Listed below are the band gap and effective hole mass of 8 crystals that contain oxygen. The numbers come from calculations with AM05 as the method and VASP 6.6.1 as the code. The structures used here had been relaxed beforehand with a different method, r2SCAN.

| crystal | band gap (eV) | hole mass (mₑ) |
|---|---|---|
| Pb2TeO5 (C2/m) | 1.59 | 1.5 |
| Ba2ZrSnO6 (P4/mmm) | 2.29 | 1.3 |
| TaNbBi2O8 (P2) | 2.34 | 0.9 |
| ZrTiSnPb3O9 (Cm) | 2.61 | 0.7 |
| Ga2O3 (R-3c) | 2.78 | 1.4 |
| PaYO4 (I4_1/amd) | 2.91 | 1.1 |
| SiGeO4 (P-42_1m) | 3.17 | 1.3 |
| CaSeO4 (I4_1/a) | 3.63 | 6.4 |

In these data the band gap does not follow the effective hole mass in any evident way. The band gap spans from 1.59 eV for Pb2TeO5 to 3.63 eV for CaSeO4.

It should be kept in mind that some of these crystals exist only on paper, and calculations like these do not show whether they can be made.